## The elastic constant C13, Young's modulus, volume per atom and bulk modulus of crystals of two elements

The table below lists the calculated elastic constant C13, Young's modulus, volume per atom and bulk modulus of 11 crystals of two elements. All values were obtained with PET-MAD-S 1.6+D3(BJ) in UPET 0.3.1.

```
crystal	C13 (GPa)	Young's modulus (GPa)	volume per atom (Å³)	bulk modulus (GPa)
InTe (P-6m2)	11.8	35.75	35.233	25.57
Sb2Se3 (R-3m)	24.7	55.61	27.061	37.96
GaSe (P-6m2)	10.4	48.71	24.379	32.44
ZnTe (wurtzite)	26.7	62.48	27.968	49.56
HfSe2 (CdI2 type)	11.1	67.90	25.091	40.60
TaN (I4_1md)	100.1	570.10	10.623	280.52
TaP (I4_1md)	120.0	261.70	15.409	180.74
InP (R-3m)	32.0	75.13	25.390	62.61
ZrSe2 (CdI2 type)	10.6	57.50	25.384	36.56
Bi2Te3 (R-3m)	19.1	39.80	35.006	28.24
HgTe (wurtzite)	27.0	35.53	34.925	41.97
```

As a rule, though not without exceptions, the bulk modulus rises with the Young's modulus. The trend fails for GaSe against HgTe: GaSe leads in Young's modulus (48.71 GPa against 35.53 GPa), but its bulk modulus is lower (32.44 GPa against 41.97 GPa). The Young's modulus ranges from 35.53 GPa for HgTe to 570.10 GPa for TaN.